The maximum gap near the Fermi level and maximum shift of a host atom of point defects in crystals that contain zinc from calculation

I ran PBEsol calculations in VASP for 7 point defects in crystals that contain zinc, and the table gives their maximum gap near the Fermi level and maximum shift of a host atom.

```
crystal      crystal structure                                                      defect  max. gap near the Fermi level (eV)  max. shift of a host atom (Å)
Zn6Te5S                  P-4m2                  Zn vacancy (site 2 of 3), cell of 23 atoms                                0.99                           0.20
ZnTe                    P6_3mc                           Te interstitial, cell of 37 atoms                                0.43                           1.32
Zn2AlGa3O8                R-3m                         Al-on-Zn antisite, cell of 28 atoms                                2.69                           0.13
MgZnO2                  P4/mmm         O vacancy (next to 2 Mg and 4 Zn), cell of 31 atoms                                1.83                           0.14
Na2Zn2O3                P2_1/c                   O vacancy (3-fold site), cell of 27 atoms                                1.61                           0.35
Zn3Te2Se                  P3m1                  Te vacancy (site 3 of 4), cell of 35 atoms                                0.56                           0.83
Mg2ZnCd2Te5                 Cm  Te vacancy (next to 1 Cd, 2 Mg and 1 Zn), cell of 29 atoms                                1.57                           1.14
```

Of the crystals in the table, the Al-on-Zn antisite in Zn2AlGa3O8 has the largest maximum gap near the Fermi level, at 2.69 eV, and the Te interstitial in ZnTe has the smallest maximum gap near the Fermi level, at 0.43 eV. The maximum gap near the Fermi level and the maximum shift of a host atom tend to move in opposite directions in this set. The tendency does not hold for the O vacancy in Na2Zn2O3 and the Zn vacancy in Zn6Te5S. With 1.61 eV against 0.99 eV, the O vacancy in Na2Zn2O3 has the larger maximum gap near the Fermi level, but its maximum shift of a host atom, 0.35 Å, is larger than that of the Zn vacancy in Zn6Te5S, 0.20 Å. I split the table into the 4 crystals that contain tellurium and the others. The mean maximum gap near the Fermi level is 0.89 eV in the first group and 2.04 eV in the second.